For each of 7 crystals that contain calcium, the table lists the band gap and electronic permittivity. These are computed values, obtained with PBEsol as implemented in VASP 6.6.1.

<table>
<tr><th>crystal</th><th>structure</th><th>band gap (eV)</th><th>electronic relative permittivity</th></tr>
<tr><td>CaSnF6</td><td>Fm-3m</td><td>5.56</td><td>1.91</td></tr>
<tr><td>Ca2WMoO8</td><td>I-4</td><td>3.57</td><td>4.02</td></tr>
<tr><td>CaHfO3</td><td>cubic perovskite</td><td>3.63</td><td>4.48</td></tr>
<tr><td>KCaZrTaO6</td><td>F-43m</td><td>2.69</td><td>4.91</td></tr>
<tr><td>Ca2TiSnO6</td><td>Fm-3m</td><td>3.20</td><td>4.91</td></tr>
<tr><td>Ca3AsBr3</td><td>Pm-3m</td><td>1.50</td><td>5.30</td></tr>
<tr><td>Ca2BiI</td><td>P3m1</td><td>1.44</td><td>6.41</td></tr>
</table>

If one sorts the crystals by electronic permittivity, the band gap mostly moves the other way: a higher electronic permittivity tends to come with a smaller band gap. One exception is CaHfO3. Its electronic permittivity is higher than that of Ca2WMoO8 (4.48 against 4.02), and still its band gap, at 3.63 eV, is larger than that of Ca2WMoO8, at 3.57 eV. The band gap ranges from 1.44 eV for Ca2BiI to 5.56 eV for CaSnF6.